# The density, volume per atom and density of states near the Fermi level of crystals that contain indium from calculations

In this section we compare 15 crystals that contain indium. With PW91 in SIESTA, we calculate their density, volume per atom and density of states near the Fermi level, which the table lists. We do not calculate the mean atomic mass. We take it from the formula of each crystal.

```json
[
  {"crystal": "Ca2LiInO4", "structure": "P4/mmm", "mean atomic mass (u)": 33, "density (g/cm³)": 4.1, "volume per atom (Å³)": 13.6, "DOS within 0.2 eV of the Fermi level (states/eV per atom)": 0.1},
  {"crystal": "InBSb2", "structure": "R3m", "mean atomic mass (u)": 92, "density (g/cm³)": 5.6, "volume per atom (Å³)": 27.4, "DOS within 0.2 eV of the Fermi level (states/eV per atom)": 0.2},
  {"crystal": "InCuPd2", "structure": "P-6m2", "mean atomic mass (u)": 98, "density (g/cm³)": 8.8, "volume per atom (Å³)": 18.5, "DOS within 0.2 eV of the Fermi level (states/eV per atom)": 0.2},
  {"crystal": "InCu2", "structure": "P6_3/mmc", "mean atomic mass (u)": 81, "density (g/cm³)": 8.7, "volume per atom (Å³)": 15.5, "DOS within 0.2 eV of the Fermi level (states/eV per atom)": 0.2},
  {"crystal": "In2SN", "structure": "R-3m", "mean atomic mass (u)": 69, "density (g/cm³)": 6.4, "volume per atom (Å³)": 17.8, "DOS within 0.2 eV of the Fermi level (states/eV per atom)": 0.2},
  {"crystal": "In3Pt2", "structure": "P-3m1", "mean atomic mass (u)": 147, "density (g/cm³)": 11.7, "volume per atom (Å³)": 20.9, "DOS within 0.2 eV of the Fermi level (states/eV per atom)": 0.3},
  {"crystal": "InAu2", "structure": "P6_3/mmc", "mean atomic mass (u)": 170, "density (g/cm³)": 14.4, "volume per atom (Å³)": 19.6, "DOS within 0.2 eV of the Fermi level (states/eV per atom)": 0.3},
  {"crystal": "Li2In", "structure": "Cmcm", "mean atomic mass (u)": 43, "density (g/cm³)": 3.8, "volume per atom (Å³)": 18.9, "DOS within 0.2 eV of the Fermi level (states/eV per atom)": 0.3},
  {"crystal": "Zr2InC", "structure": "P6_3/mmc", "mean atomic mass (u)": 77, "density (g/cm³)": 6.9, "volume per atom (Å³)": 18.6, "DOS within 0.2 eV of the Fermi level (states/eV per atom)": 0.3},
  {"crystal": "InAu", "structure": "P4/mmm", "mean atomic mass (u)": 156, "density (g/cm³)": 11.9, "volume per atom (Å³)": 21.8, "DOS within 0.2 eV of the Fermi level (states/eV per atom)": 0.4},
  {"crystal": "LuIn3", "structure": "Cu3Au type", "mean atomic mass (u)": 130, "density (g/cm³)": 8.8, "volume per atom (Å³)": 24.5, "DOS within 0.2 eV of the Fermi level (states/eV per atom)": 0.4},
  {"crystal": "TaInSe2", "structure": "P-6m2", "mean atomic mass (u)": 113, "density (g/cm³)": 7.5, "volume per atom (Å³)": 25.0, "DOS within 0.2 eV of the Fermi level (states/eV per atom)": 0.5},
  {"crystal": "Li2InNi", "structure": "F-43m", "mean atomic mass (u)": 47, "density (g/cm³)": 5.2, "volume per atom (Å³)": 15.0, "DOS within 0.2 eV of the Fermi level (states/eV per atom)": 0.5},
  {"crystal": "CaIn", "structure": "CsCl type", "mean atomic mass (u)": 77, "density (g/cm³)": 4.4, "volume per atom (Å³)": 29.2, "DOS within 0.2 eV of the Fermi level (states/eV per atom)": 0.5},
  {"crystal": "InTe2", "structure": "P-3m1", "mean atomic mass (u)": 123, "density (g/cm³)": 6.5, "volume per atom (Å³)": 31.5, "DOS within 0.2 eV of the Fermi level (states/eV per atom)": 0.6}
]
```

Of all the crystals here, InAu2 shows the highest density, at 14.4 g/cm³, while Li2In shows the lowest density, at 3.8 g/cm³. The mean atomic mass and the density mostly rise together: a higher mean atomic mass usually comes with a higher density. The trend breaks for InTe2 and InCu2. Although the mean atomic mass of InTe2 is higher (123 u, compared with 81 u for InCu2), the density of InTe2 is lower (6.5 g/cm³, compared with 8.7 g/cm³). The larger volume per atom of InTe2 accounts for its lower density. It amounts to 31.5 Å³, compared with 15.5 Å³ for InCu2. Because density is mean atomic mass over volume per atom, this outweighs the heavier atoms of InTe2. Likewise, InBSb2 does not follow the tendency when we compare it with Zr2InC. Its mean atomic mass is higher, 92 u against 77 u, but its density is lower, 5.6 g/cm³ against 6.9 g/cm³. Why is InBSb2 less dense than Zr2InC when its atoms are heavier? Each atom in InBSb2 takes up 27.4 Å³, while in Zr2InC it takes up 18.6 Å³. With density given by mean atomic mass over volume per atom, the larger volume wins.